**Calculated band gap and effective electron mass of crystals that contain oxygen**

The following values of band gap and effective electron mass for 11 crystals that contain oxygen are calculated, not measured. The calculations used r2SCAN as implemented in VASP. Structural relaxation was carried out separately, with rev-vdW-DF2, before these values were calculated. Unlike the other columns, the mean atomic mass is fixed by the formula and was not calculated.

| crystal | structure | band gap (eV) | mean atomic mass (u) | electron mass (mₑ) |
|---|---|---|---|---|
| ZnSnO2 | C2/m | 0.9 | 54 | 0.2 |
| GaTlO2 | P4mm | 0.9 | 77 | 0.3 |
| MgPbO2 | Amm2 | 1.0 | 66 | 0.4 |
| Ge3SnO4 | Pm | 1.2 | 50 | 0.5 |
| MgCdPb2O4 | P4mm | 1.2 | 77 | 0.7 |
| Mg2GeSnO4 | Cm | 1.5 | 38 | 0.5 |
| TaPb2BiO6 | Pmm2 | 1.6 | 90 | 0.6 |
| SnPbO3 | P4mm | 1.7 | 75 | 0.3 |
| GeSn3O4 | P2_1 | 1.7 | 62 | 0.4 |
| Mg2GePbO4 | Cm | 1.7 | 49 | 0.5 |
| MgPbO2 | P4/nmm | 2.3 | 66 | 0.4 |

Knowing the band gap of a crystal in this set gives little indication of its effective electron mass.